The values below are minimum direct gaps of 20 crystals that contain arsenic, computed with G0W0@PBE as implemented in VASP. Before these calculations, all structures had been relaxed with PBEsol. The mean atomic mass is not a calculated result but follows from the formula.

```
crystal	structure	minimum direct gap (eV)	mean atomic mass (u)
Li3As	P6/mmm	2.18	23.94
BAsO4	I-4	7.59	24.95
NaAsF6	Fm-3m	10.80	26.49
Al4AsP3	P3m1	2.87	34.47
LiMgAs	half-Heusler	2.68	35.39
Al2BAs3	I-4m2	1.56	48.26
PbAs2O6	P-31m	4.62	50.34
CuAsS2	P3m1	0.97	50.65
Al4SbAs2P	Pmm2	1.41	51.31
Mg4As2Te	P-6m2	1.63	53.52
Ga5AsP4	I-4	2.43	54.74
Al4SbAs3	P3m1	1.40	56.81
TiCoAs	half-Heusler	2.38	60.57
Mg2AsI	R3m	1.68	62.61
Al5InSb2As4	Pmm2	1.27	66.08
Al3Sb2As	P3m1	1.13	66.56
BaMg2As2	P-3m1	2.27	67.16
Al2InSbAs2	I-4m2	1.38	73.40
CaMg2BiAs	P3m1	1.24	74.52
AlTlAsP	P3m1	0.62	84.31
```

In this table, the mean atomic mass tends to fall as the minimum direct gap rises. Against this tendency, BaMg2As2 combines a larger minimum direct gap than CuAsS2 (2.27 eV against 0.97 eV) with a mean atomic mass that is higher (67.16 u against 50.65 u). Likewise, PbAs2O6 has a larger minimum direct gap than Li3As, with 4.62 eV against 2.18 eV, and yet the mean atomic mass of PbAs2O6, at 50.34 u, is higher than the value of 23.94 u for Li3As. The minimum direct gap ranges from 0.62 eV for AlTlAsP to 10.80 eV for NaAsF6.

It is not clear from calculations of this kind whether all of these crystals can be made. Some are known only on paper.